## Elastic constant C33 and degree of spin polarisation near the Fermi level of crystals of space group P-31m

The data cover 6 crystals of space group P-31m. For each one the table gives the elastic constant C33 and degree of spin polarisation near the Fermi level. We calculated them with PBEsol, using the unnamed code.

```json
[
  {"crystal": "Mn2ZnO6", "C33 (GPa)": 191.02, "degree of spin polarisation (%)": 100.00},
  {"crystal": "CaCo2O6", "C33 (GPa)": 128.06, "degree of spin polarisation (%)": 93.83},
  {"crystal": "Co7Ni2", "C33 (GPa)": 474.00, "degree of spin polarisation (%)": 70.10},
  {"crystal": "CaIr2O6", "C33 (GPa)": 91.47, "degree of spin polarisation (%)": 58.22},
  {"crystal": "CaRh2O6", "C33 (GPa)": 87.42, "degree of spin polarisation (%)": 38.83},
  {"crystal": "Ni2Rh7", "C33 (GPa)": 507.66, "degree of spin polarisation (%)": 0.49}
]
```

Knowing the degree of spin polarisation near the Fermi level of a crystal here does not help predict its elastic constant C33. 3 crystals in the table contain calcium. Their mean elastic constant C33 is 102.32 GPa, against 390.89 GPa for the rest.